Table of minimum direct gaps for crystals of three elements

For 13 crystals of three elements, we worked out the minimum direct gaps. The method was r2SCAN, and the program was VASP 6.6.1. The table shows the values. Before these calculations, the structures had been relaxed with a different method, PBE. Unlike the other columns, the mean atomic mass is not calculated. It is taken from the formula.

| crystal | structure | minimum direct gap (eV) | mean atomic mass (u) |
|---|---|---|---|
| Y2Si2O7 | C2/m | 5.39 | 31.5 |
| ZrHfO4 | I4_1/a | 4.93 | 55.6 |
| LaNbO4 | I4_1/a | 4.65 | 49.3 |
| La3YO6 | Pm | 4.42 | 60.2 |
| SrZrO3 | I4/mcm | 4.22 | 45.4 |
| ScNbO4 | I4_1/a | 3.97 | 33.6 |
| PbSb2O6 | P-31m | 2.78 | 60.7 |
| ZrSn3O8 | P-4m2 | 2.71 | 47.9 |
| Zn2Al2O5 | P6_3/mmc | 2.53 | 29.4 |
| HfTi2O6 | P-3m1 | 2.00 | 41.1 |
| ScInN2 | C2/m | 1.71 | 46.9 |
| NbAlFe2 | Heusler | 0.66 | 57.9 |
| Li2Se3C | C2/m | 0.58 | 43.8 |

For these crystals, the minimum direct gap does not follow the mean atomic mass in any clear way. The minimum direct gap is largest for Y2Si2O7, at 5.39 eV. It is smallest for Li2Se3C, at 0.58 eV. The mean minimum direct gap is 3.76 eV for the 10 crystals that contain oxygen. It is 0.98 eV for the other crystals.